Poisson's ratio and longitudinal speed of sound calculated for crystals that contain scandium

Here the Poisson's ratio and longitudinal speed of sound of 17 crystals that contain scandium are shown. Each value was calculated in UPET, with PET-OMAD-S+D3(BJ) as the method.

```
crystal,structure,Poisson's ratio,longitudinal speed of sound (km/s)
ScAl3N4,Pm-3m,0.16,10.9
Sc2Al3GaN6,Amm2,0.20,9.9
Sc2Al3InN6,P-3m1,0.22,9.1
YSc2N3,I4/mmm,0.18,8.8
YSc5GaN7,Cm,0.21,8.6
Sc2AlInN4,Cm,0.23,8.2
Sc5GaIn2N8,Cm,0.24,7.9
YSc2InN4,Cmmm,0.24,7.7
YSc2InN4,C2/m,0.24,7.6
ScAl4GaIn2N8,Cm,0.31,7.5
YScGaN3,P3m1,0.30,7.2
Y2ScGaN4,R3m,0.30,7.1
Sc2GaIn3N6,C2/m,0.28,7.0
LuScV2O8,I-4m2,0.34,6.6
ScAl3In4N8,Pm,0.33,6.6
ScInN2,P3m1,0.36,6.1
ScSbTe2Se,P2_1/m,0.25,3.4
```

The highest longitudinal speed of sound in the table is found for ScAl3N4 (10.9 km/s), and the lowest longitudinal speed of sound for ScSbTe2Se (3.4 km/s). A higher longitudinal speed of sound mostly goes with a lower Poisson's ratio in this table, but not in every case. An exception to this tendency is formed by ScAl4GaIn2N8 and ScSbTe2Se. The longitudinal speed of sound of ScAl4GaIn2N8 is higher (7.5 km/s against 3.4 km/s), yet its Poisson's ratio (0.31) is higher than that of ScSbTe2Se (0.25). A mean longitudinal speed of sound of 8.7 km/s is found for the 6 crystals that contain aluminium, and one of 7.1 km/s for all the others.